Calculated maximum atomic spin moment and density of states near the Fermi level of films that contain silicon

The calculations cover 10 films that contain silicon. They were run with PBE in CP2K. The table collects the resulting maximum atomic spin moment and density of states near the Fermi level. The crystal structures were relaxed beforehand with PBEsol.

| crystal | crystal structure | film | max. spin moment of an atom (μB) | DOS within 0.2 eV of the Fermi level (states/eV per atom) |
|---|---|---|---|---|
| Ti4Co5Si6(110) | – | 9 Å, Ti at the surface | 0.002 | 0.64 |
| Fe2Pt3Si(110) | – | 11 Å, Si at the surface | 3.067 | 0.51 |
| CoRuSi2(001) | P2_1 | 9.1 Å | 0.000 | 0.48 |
| CaMnSi(100) | P4/nmm | 5.8 Å | 2.791 | 0.63 |
| CoSi(110) | CsCl type | 11.7 Å | 0.694 | 0.48 |
| VNi4Si2Ge(100) | – | 9 Å, V at the surface | 2.214 | 0.65 |
| TaFe2MoSi4(001) | – | 9 Å, Ta at the surface | 1.237 | 0.64 |
| Fe6SiSn(0001) | – | 8 Å, Si at the surface | 2.679 | 0.78 |
| FeCo2Si(110) | Heusler | 7.8 Å | 3.123 | 0.53 |
| VWSi4(0001) | – | 9 Å, V at the surface | 1.006 | 0.55 |

There is no clear tendency linking the density of states near the Fermi level to the maximum atomic spin moment here. The range of the maximum atomic spin moment runs from 0.000 μB for CoRuSi2(001) to 3.123 μB for FeCo2Si(110). The density of states near the Fermi level of Ti4Co5Si6(110) is 0.64 states/eV per atom, and that of VNi4Si2Ge(100) is 0.65 states/eV per atom. These are close. The maximum atomic spin moment is not: 0.002 μB for Ti4Co5Si6(110), 2.214 μB for VNi4Si2Ge(100).